This page collects the maximum zone-centre phonon frequency without LO shift, band gap and mean nearest-neighbour distance of 9 crystals that contain selenium, as calculated with HISS in the unnamed plane-wave code. Unlike the other columns, the mean atomic mass comes straight from the formula rather than from the calculations.

```
crystal,structure,mean atomic mass (u),"max. phonon at Γ, no LO shift (cm⁻¹)",band gap (eV),mean nearest-neighbour distance (Å)
Al2Cu2SeS3,C2,44.5,451,3.5,2.2876
Bi2SeO2,I4/mmm,105.8,450,1.5,2.4905
ZnAl2Se4,I-42m,62.2,422,3.6,2.4050
AlGaIn2Se4,I-42m,80.3,387,0.3,2.5875
Ga2TeSeS,Cc,75.6,373,3.2,2.3708
SrCuSeF,P4/nmm,62.3,305,3.0,2.4994
Mg4TeSe3,Pm-3m,57.7,272,2.4,2.7964
GaCuSe2,I-42d,72.8,257,2.0,2.4139
NbSe,NiAs type,85.9,247,0.0,2.6169
```

Crystals with a larger mean nearest-neighbour distance mostly show a smaller band gap, with some exceptions. One exception is SrCuSeF against GaCuSe2: SrCuSeF has the larger mean nearest-neighbour distance (2.4994 Å against 2.4139 Å), yet its band gap is larger, at 3.0 eV compared with 2.0 eV. The same happens with Mg4TeSe3 and Bi2SeO2: Mg4TeSe3 has the larger mean nearest-neighbour distance (2.7964 Å vs 2.4905 Å), while its band gap (2.4 eV) is larger than that of Bi2SeO2 (1.5 eV). Bi2SeO2 and SrCuSeF have almost the same mean nearest-neighbour distance (2.4905 Å and 2.4994 Å), but their band gap differs clearly: 1.5 eV against 3.0 eV. Of all the entries, Mg4TeSe3 comes out with the largest mean nearest-neighbour distance (2.7964 Å) and Al2Cu2SeS3 with the smallest mean nearest-neighbour distance (2.2876 Å).